Calculation setup: LDA, code GPAW. The table gives minimum direct gaps for 9 crystals that contain silicon. Structures were not relaxed at this level but taken from a PBEsol relaxation. Mean atomic mass comes from the formula alone, not from the calculations.

| crystal | structure | minimum direct gap (eV) | mean atomic mass (u) |
|---|---|---|---|
| SiPbP2 | P3m1 | 0.77 | 74.3 |
| SiGe | P-6m2 | 0.43 | 50.4 |
| ZnSiN2 | R3m | 0.82 | 30.4 |
| LiSiBS4 | I-4 | 3.30 | 24.9 |
| Si3GeO8 | C2 | 4.67 | 23.7 |
| TiSi5N8 | Pm | 2.25 | 21.5 |
| Si3N4 | Fd-3m | 3.29 | 20.0 |
| SiO2 | P6_222 | 5.59 | 20.0 |
| SiCO4 | P2_1 | 6.25 | 17.3 |

The minimum direct gap of SiCO4 is the largest in the set (6.25 eV), and that of SiGe is the smallest (0.43 eV). Mean atomic mass and minimum direct gap run against each other here: a higher mean atomic mass mostly comes with a smaller minimum direct gap. LiSiBS4 and TiSi5N8 do not fit the tendency. The mean atomic mass of LiSiBS4 is higher (24.9 u against 21.5 u), while its minimum direct gap is larger (3.30 eV against 2.25 eV). 3 of the crystals contain oxygen. Their mean minimum direct gap is 5.50 eV, compared with 1.81 eV for the rest.